# Crystals that contain tin: mean nearest-neighbour distance and formation energy

SevenNet 0.13.0 calculations with SevenNet-0 gave the mean nearest-neighbour distance and formation energy of the 19 crystals that contain tin set out in the table. The mean atomic mass is not a calculated result. It follows directly from the formula.

```
crystal       structure  mean nearest-neighbour distance (Å)  mean atomic mass (u)  formation energy (eV/atom)
HfSn3O8           P-42m                               2.0489                 55.22                       -2.04
GeSnTeSe             Cm                               2.7947                 99.48                       -0.27
Si2GeSn3O12          P1                               1.7514                 37.61                       -1.89
SnSiO4               P2                               1.7177                 35.13                       -2.07
Ag2PdSn              Pm                               2.8385                110.22                       -0.21
SrZr2SnO6        P4/mmm                               2.2662                 48.48                       -2.76
SiGe2Sn            P3m1                               2.5182                 73.01                        0.05
ZrSnPb2O6          P4mm                               2.1705                 72.03                       -1.95
Si3SnC4             R3m                               1.8260                 31.38                        0.89
Ru2Ge3SnO9       P4/mmm                               2.0672                 45.52                       -0.73
HfSn2Pb3O9         Cmmm                               2.1980                 78.77                       -1.80
Ge3SnO8            P2/m                               1.9312                 38.72                       -1.64
Si2GeSn3Se12         P1                               2.4013                 79.59                       -0.30
Ge2SnO6            C222                               1.7694                 40.00                       -1.51
ZrSnPb2O6          I4/m                               2.2059                 72.03                       -1.96
Sr2HfSnO6          I4/m                               2.1903                 56.84                       -2.85
YSn2               Cmce                               3.0925                108.78                       -0.55
SnSiO4         I4_1/amd                               1.7248                 35.13                       -2.12
Mg3CdSiSnO8         R3m                               1.9063                 32.87                       -2.22
```

Taken across the table, the crystals with the higher mean atomic mass mostly show the larger mean nearest-neighbour distance too. ZrSnPb2O6 (P4mm) goes against this: its mean atomic mass is higher than that of SrZr2SnO6 (72.03 u against 48.48 u), yet its mean nearest-neighbour distance is smaller (2.1705 Å against 2.2662 Å). Of the crystals listed, YSn2 has the largest mean nearest-neighbour distance, at 3.0925 Å, whilst SnSiO4 (P2) has the smallest, at 1.7177 Å.

Calculations of this kind do not show whether all of these crystals can be made, and some exist only on paper.